### Table: densities of states near the Fermi level for crystals of two elements

We calculate densities of states near the Fermi level for 18 crystals of two elements with LDA, using SIESTA 5.4.2, and list them below. These calculations use structures relaxed earlier with r2SCAN. Mean atomic masses come from the chemical formulas, not from the calculations.

| crystal | mean atomic mass (u) | DOS within 0.2 eV of the Fermi level (states/eV per atom) |
|---|---|---|
| V3Pb (Pm-3n) | 90.01 | 1.56 |
| V3Pb (P6_3/mmc) | 90.01 | 1.40 |
| Nb3Si (Pm-3n) | 76.70 | 1.37 |
| Co3C (R-3c) | 47.20 | 1.32 |
| MnNi3 (Cu3Au type) | 57.75 | 1.28 |
| Cr2N (P-31m) | 39.33 | 1.02 |
| MnIr (Cmmm) | 123.58 | 1.00 |
| Sc3S2 (R-3m) | 39.80 | 0.99 |
| V7Ir (I4/mmm) | 68.60 | 0.88 |
| ScAg (CsCl type) | 76.41 | 0.88 |
| Ta2Cu3 (I4/mmm) | 110.51 | 0.83 |
| Cu8Ru (I4/mmm) | 67.72 | 0.68 |
| Mo2N (P-31m) | 68.64 | 0.65 |
| MnGa4 (Im-3m) | 66.77 | 0.54 |
| ZrAg5 (P4/mmm) | 105.10 | 0.48 |
| Zn3Ru (I4/mmm) | 74.30 | 0.47 |
| ZrN (rock salt) | 52.62 | 0.33 |
| Al3Cu4 (C2/m) | 47.88 | 0.25 |

The table shows no consistent connection between mean atomic mass and density of states near the Fermi level.